The band gap and effective electron mass of crystals that contain yttrium

Calculations with LDA (VWN) in FLEUR have given us the band gap and effective electron mass of 11 crystals that contain yttrium, which are set out in the table below. Before these calculations, the crystal structures had been relaxed with PBEsol.

| crystal | band gap (eV) | electron mass (mₑ) |
|---|---|---|
| Y2GaN3 (I4/mmm) | 0.583 | 0.235 |
| YScInN3 (I4mm) | 0.546 | 0.275 |
| YScGaN3 (Imm2) | 0.847 | 0.344 |
| Y2ScInN4 (R3m) | 0.758 | 0.366 |
| YAlInN3 (P2_1) | 2.028 | 0.377 |
| YScInN3 (Imm2) | 1.090 | 0.381 |
| CsYTe2 (R-3m) | 1.073 | 0.426 |
| YAlO3 (cubic perovskite) | 2.795 | 0.446 |
| KYTe2 (R-3m) | 1.095 | 0.456 |
| YAlO3 (I4/mcm) | 3.599 | 0.632 |
| YAlO3 (Imma) | 4.318 | 0.778 |

The effective electron mass ranges from 0.235 mₑ for Y2GaN3 up to 0.778 mₑ for YAlO3 (Imma). The table suggests that a larger effective electron mass goes, more often than not, with a larger band gap. The comparison between CsYTe2 and YAlInN3 runs the other way. Although the effective electron mass of CsYTe2 is larger, at 0.426 mₑ against 0.377 mₑ, its band gap is smaller, at 1.073 eV against 2.028 eV. The 3 crystals that contain oxygen have a mean effective electron mass of 0.619 mₑ, against 0.357 mₑ for the remaining ones.